The table below lists the mean nearest-neighbour distance and Debye temperature of 9 crystals that contain barium, as calculated with SevenNet-0 in SevenNet 0.13.0.

\begin{tabular}{lrr}
\hline
crystal & mean nearest-neighbour distance (Å) & elastic Debye temperature (K) \\
\hline
BaSrRu2O6 (Fm-3m) & 2.179 & 400 \\
BaZrO2 (R3m) & 2.199 & 250 \\
Ba2TiPbO6 (P4/mmm) & 2.210 & 441 \\
BaCaSn2O6 (P4/mmm) & 2.221 & 477 \\
BaNaTa2O6 (P4/mmm) & 2.199 & 472 \\
BaSr2Hf3O9 (P-3m1) & 2.240 & 478 \\
BaSrO4 (Pmmn) & 1.890 & 355 \\
Ba2ZrSnO6 (P4/mmm) & 2.272 & 488 \\
Ba2NbSnO6 (Fm-3m) & 2.255 & 422 \\
\hline
\end{tabular}

Crystals with a higher Debye temperature tend, on the whole, to have a larger mean nearest-neighbour distance as well. The tendency does not hold for BaCaSn2O6 and Ba2NbSnO6. With a Debye temperature of 477 K, BaCaSn2O6 exceeds Ba2NbSnO6 (422 K) in this respect, but its mean nearest-neighbour distance of 2.221 Å is smaller than that of Ba2NbSnO6, which is 2.255 Å. At the upper end of the Debye temperature values stands Ba2ZrSnO6, with 488 K. At the lower end stands BaZrO2, with 250 K. These results do not indicate whether every crystal listed can be prepared. Some of them have not been made and exist only in calculations.